# Computed density and mean nearest-neighbour distance across elemental crystals

Using SIESTA and LDA, we calculated the density and mean nearest-neighbour distance of 11 elemental crystals, and the table that follows lists them for each crystal.

```
crystal,density (g/cm³),mean nearest-neighbour distance (Å)
Tl (hcp),12.182,3.34
In (hcp),7.706,3.27
Sn (Pm-3m),7.166,3.02
Ag (R-3m),11.185,2.83
Sn (diamond),5.746,2.81
As (R-3m),5.829,2.55
Ge (P4_32_12),5.929,2.48
Ge (R-3),5.891,2.48
Ge (diamond),5.297,2.45
Ge (Ia-3),5.773,2.45
Si (I-43m),2.129,2.34
```

On the whole, the density rises along with the mean nearest-neighbour distance: where the mean nearest-neighbour distance is larger, the density is usually higher too. You can see an exception in Sn (diamond) and Ge (P4_32_12): Sn (diamond) has the larger mean nearest-neighbour distance of the two, 2.81 Å compared with 2.48 Å, and still its density (5.746 g/cm³) is lower than that of Ge (P4_32_12) (5.929 g/cm³).

Although the mean nearest-neighbour distance of Ag (2.83 Å) is close to that of Sn (diamond) (2.81 Å), the density is 11.185 g/cm³ for Ag and 5.746 g/cm³ for Sn (diamond). The density is highest for Tl, at 12.182 g/cm³, and lowest for Si, at 2.129 g/cm³.